## Computed lattice parameter a, formation energy and lattice parameter b of selected crystals of space group P2/m that contain carbon

The following table summarises the lattice parameter a, formation energy and lattice parameter b of 8 crystals of space group P2/m that contain carbon, each calculated with PBE as implemented in GPAW 26.7.0.

| crystal | a (Å) | formation energy (eV/atom) | b (Å) |
|---|---|---|---|
| Li3HgB4C4 | 4.753 | -0.1208 | 2.7584 |
| Li3CuB4C4 | 4.769 | -0.2520 | 2.7648 |
| Li3AgB4C4 | 4.801 | -0.1928 | 2.7702 |
| Ti2NbMoC4 | 5.349 | -0.6404 | 3.0864 |
| HfTi2MoC4 | 5.403 | -0.6820 | 3.1236 |
| ZrTi2MoC4 | 5.414 | -0.6685 | 3.1305 |
| TiTaNb2C4 | 5.440 | -0.7339 | 3.1429 |
| CaGa2C2 | 4.219 | 0.5312 | 3.2986 |

Looking down the table, one sees that the formation energy mostly runs opposite to the lattice parameter a: crystals with a larger lattice parameter a usually have a lower formation energy. Li3AgB4C4 is an exception to this trend: its lattice parameter a is larger than that of Li3CuB4C4 (4.801 Å against 4.769 Å), yet its formation energy is higher (-0.1928 eV/atom against -0.2520 eV/atom).

If the table is split into the 4 crystals that contain titanium and the others, the mean formation energy is -0.6812 eV/atom for the first group and -0.0086 eV/atom for the second. The formation energy ranges from -0.7339 eV/atom for TiTaNb2C4 to 0.5312 eV/atom for CaGa2C2.